## Computed net spin moment per atom and density of states near the Fermi level, films with (110) faces that contain silicon

Calculations with PBE in SIESTA 5.4.2 gave the net spin moment per atom and density of states near the Fermi level of the 6 films with (110) faces that contain silicon in this table. A separate method, PBEsol, was used to relax the structures first.

```
crystal,crystal structure,film,net moment per atom (μB),DOS within 0.2 eV of the Fermi level (states/eV per atom)
Mn2RuSi(110),F-43m,4.0 Å,1.57,1.092
Fe3Si(110),Fm-3m,7.9 Å,1.50,0.854
MnCo2Si(110),Heusler,5.9 Å,1.07,0.832
V2Ni3Pt3Si3Ge(110),–,"7 Å, V at the surface",0.24,0.821
Fe2NiSi(110),F-43m,3.9 Å,1.27,0.792
CoNiSi2(110),Pmm2,8.6 Å,0.00,0.560
```

As a tendency, the density of states near the Fermi level is higher where the net spin moment per atom is larger. Compare Fe2NiSi(110) and MnCo2Si(110): Fe2NiSi(110) has the larger net spin moment per atom (1.27 μB, 1.07 μB), but the lower density of states near the Fermi level (0.792 states/eV per atom, 0.832 states/eV per atom). The highest density of states near the Fermi level belongs to Mn2RuSi(110), at 1.092 states/eV per atom, and the lowest density of states near the Fermi level to CoNiSi2(110), at 0.560 states/eV per atom. Split the table: 3 crystals contain nickel, with a mean density of states near the Fermi level of 0.724 states/eV per atom. The others average 0.926 states/eV per atom.